### Point defects in crystals that contain germanium: maximum gap near the Fermi level and defect formation energy

We calculated maximum gap near the Fermi level and defect formation energy for 11 point defects in crystals that contain germanium with PBE. VASP 6.6.1 was used for all runs. The results are listed below.

\begin{tabular}{lrrrr}
\hline
crystal & crystal structure & defect & max. gap near the Fermi level (eV) & defect formation energy (eV) \\
\hline
Si7Ge & P-43m & Ge interstitial, cell of 33 atoms & 0.41 & 3.78 \\
Ge3N4 & P6\_3/m & Cu interstitial, cell of 29 atoms & 1.26 & 3.10 \\
Si9Ge3N16 & P1 & Ge-on-Si antisite (site 9 of 9), cell of 28 atoms & 3.68 & 2.54 \\
HfGe2SnO8 & I-4 & H interstitial, cell of 25 atoms & 2.01 & 1.46 \\
Hg4GeSnSe8 & C2 & Hg vacancy (site 3 of 3), cell of 27 atoms & 0.41 & 1.28 \\
Cs4TiGeCl12 & R-3m & O interstitial, cell of 37 atoms & 2.08 & 0.27 \\
Si5Ge3C2 & C2 & Ge-on-Si antisite (site 2 of 3), cell of 30 atoms & 0.59 & 0.04 \\
Si3Ge & P3m1 & Ge-on-Si antisite (next to 1 Ge and 3 Si), −1.5\% biaxial strain in the (0001) plane, cell of 36 atoms & 0.38 & -0.08 \\
GeSn3O8 & P2/m & Li interstitial, cell of 25 atoms & 0.64 & -1.24 \\
SiGe5N8 & Pm & Si-on-Ge antisite (site 1 of 5), cell of 42 atoms & 2.29 & -2.32 \\
SiGeO4 & P2\_1/c & Si-on-Ge antisite, cell of 36 atoms & 2.72 & -2.92 \\
\hline
\end{tabular}

The maximum gap near the Fermi level does not follow the defect formation energy in any clear way in these data. Mean maximum gap near the Fermi level: 2.41 eV for the 3 crystals that contain nitrogen, 1.16 eV for the rest. The Ge-on-Si antisite in Si9Ge3N16 and the Ge-on-Si antisite in Si3Ge mark the two ends of the maximum gap near the Fermi level range. The value is 3.68 eV for the Ge-on-Si antisite in Si9Ge3N16 and 0.38 eV for the Ge-on-Si antisite in Si3Ge.